Here are 11 crystals of four elements with their band gap and effective electron mass, calculated with WC using FLEUR MaX-R8.1. These calculations start from structures that had already been relaxed with PBEsol. Only the mean atomic mass is not a result of the calculations, since it follows from the formula.

\begin{tabular}{lrrr}
\hline
crystal & band gap (eV) & electron mass (mₑ) & mean atomic mass (u) \\
\hline
ZnCdTeSe (Pmm2) & 0.492 & 0.1 & 96.09 \\
BaCuTeF (P4/nmm) & 0.844 & 0.3 & 86.87 \\
CaAgTeF (P4/nmm) & 1.333 & 0.2 & 73.64 \\
CsKAg2O2 (Immm) & 1.540 & 0.5 & 69.96 \\
CsRbPdCl6 (F-43m) & 1.332 & 0.8 & 59.72 \\
ZnIn4CdO8 (F-43m) & 1.064 & 0.2 & 54.65 \\
Sr2ZrHfO6 (I4/m) & 3.881 & 0.7 & 54.09 \\
CaZr2SnO6 (P4/mmm) & 2.634 & 0.7 & 43.72 \\
Li2NbAgS4 (P-42m) & 2.093 & 1.1 & 42.86 \\
BaSrTi2O6 (Amm2) & 1.838 & 0.6 & 41.67 \\
SrZrAl2O6 (P4/mmm) & 1.742 & 0.6 & 32.88 \\
\hline
\end{tabular}

On the whole, the band gap rises with the effective electron mass in this table. Compare CsRbPdCl6 with BaSrTi2O6. The effective electron mass of CsRbPdCl6 is larger (0.8 mₑ against 0.6 mₑ), and still its band gap of 1.332 eV is smaller than that of BaSrTi2O6, which is 1.838 eV. The largest effective electron mass belongs to Li2NbAgS4 (1.1 mₑ), while ZnCdTeSe has the smallest (0.1 mₑ). On average, the effective electron mass is 0.2 mₑ for the 3 crystals that contain tellurium and 0.7 mₑ for the others.